# Calculated gap between filled and empty levels and defect formation energy of point defects in crystals that contain sulfur

The following table gathers calculated values of the gap between filled and empty levels and defect formation energy for 9 point defects in crystals that contain sulfur. All of them come from PBE+D3(BJ) calculations carried out in VASP.

```
crystal,crystal structure,defect,gap between filled and empty levels (eV),defect formation energy (eV)
Al4Te2SeS,P3m1,"Se-on-S antisite, cell of 32 atoms",0.8,0.3
WMoSeS3,P3m1,"Se-on-S antisite (site 3 of 3), cell of 24 atoms",0.7,0.6
Mo4Te2Se3S3,P3m1,"Te-on-Se antisite (site 1 of 3), cell of 36 atoms",0.3,0.7
Sn2SeS3,P3m1,"S interstitial, cell of 37 atoms",0.3,1.0
HfSnSe2S2,P3m1,"Se vacancy (next to 3 Sn), −3.6% biaxial strain in the (0001) plane, cell of 23 atoms",0.2,1.2
SnS2,P6_3mc,"S-on-Sn antisite, cell of 24 atoms",0.9,1.3
SnSeS,P3m1,"Se vacancy, +0.8% biaxial strain in the (0001) plane, cell of 26 atoms",0.0,1.7
Ga4TeSeS2,P3m1,"H interstitial, cell of 33 atoms",0.0,1.7
WMo3Se2S6,P-6m2,"S vacancy (site 2 of 3), cell of 35 atoms",0.2,3.3
```

The defect formation energy is highest for the S vacancy in WMo3Se2S6 (3.3 eV) and lowest for the Se-on-S antisite in Al4Te2SeS (0.3 eV). There is a general tendency for the gap between filled and empty levels to be smaller where the defect formation energy is higher. One exception is the S-on-Sn antisite in SnS2: its defect formation energy of 1.3 eV is higher than that of the Te-on-Se antisite in Mo4Te2Se3S3 (0.7 eV), but its gap between filled and empty levels, 0.9 eV, is larger than the 0.3 eV of the Te-on-Se antisite in Mo4Te2Se3S3. The energies listed are for neutral defects, where atoms are exchanged with the pure elements.